The table lists the density of states near the Fermi level and defect formation energy of 16 point defects in crystals that contain carbon, calculated with PBEsol in VASP.

| crystal | crystal structure | defect | DOS within 0.4 eV of the Fermi level (states/eV per atom) | defect formation energy (eV) |
|---|---|---|---|---|
| ZrTaC2 | R-3m | Zr-on-Ta antisite, cell of 28 atoms | 0.27 | -0.36 |
| Zr4Al2CN | P-3m1 | Al interstitial, cell of 33 atoms | 0.37 | -0.30 |
| Ti3WC4 | R-3m | C vacancy (next to 3 Ti and 3 W), cell of 31 atoms | 0.27 | 0.10 |
| Ni8CO | P4/mmm | O vacancy, cell of 39 atoms | 1.31 | 0.69 |
| TaSi4C5 | R3m | C vacancy (site 2 of 5), cell of 39 atoms | 0.19 | 0.85 |
| WSiC2 | P6_3mc | Cu interstitial, cell of 33 atoms | 0.36 | 1.17 |
| Si2GeC | P3m1 | Cu interstitial, cell of 33 atoms | 0.17 | 1.59 |
| Ti5P4C | R-3m | P vacancy (site 1 of 2), cell of 29 atoms | 0.54 | 1.72 |
| Zr2SiC | Pmc2_1 | Si interstitial, cell of 33 atoms | 0.38 | 2.04 |
| Hf3CN2 | P2_1/m | C vacancy, cell of 23 atoms | 0.27 | 2.08 |
| Si3Ge3SnC | P3m1 | C-on-Si antisite (site 1 of 3), cell of 32 atoms | 0.10 | 2.12 |
| Zr3CN2 | P-3m1 | N interstitial, cell of 37 atoms | 0.27 | 2.26 |
| Hf4CN3 | Cmmm | Hf vacancy (next to 1 C and 5 N), cell of 31 atoms | 0.21 | 3.49 |
| Re2C | P6_3/mmc | C-on-Re antisite, cell of 24 atoms | 0.36 | 6.65 |
| Hf2Ta3C5 | Immm | Hf vacancy, cell of 29 atoms | 0.25 | 6.71 |
| Ti2CN | R-3m | Ti vacancy (next to 6 C), cell of 31 atoms | 0.30 | 8.14 |

No crystal in the table exceeds the defect formation energy of the Ti vacancy in Ti2CN, which is 8.14 eV, and none falls below that of the Zr-on-Ta antisite in ZrTaC2, which is -0.36 eV. Knowing the defect formation energy of a crystal in this table does not allow a useful estimate of its density of states near the Fermi level.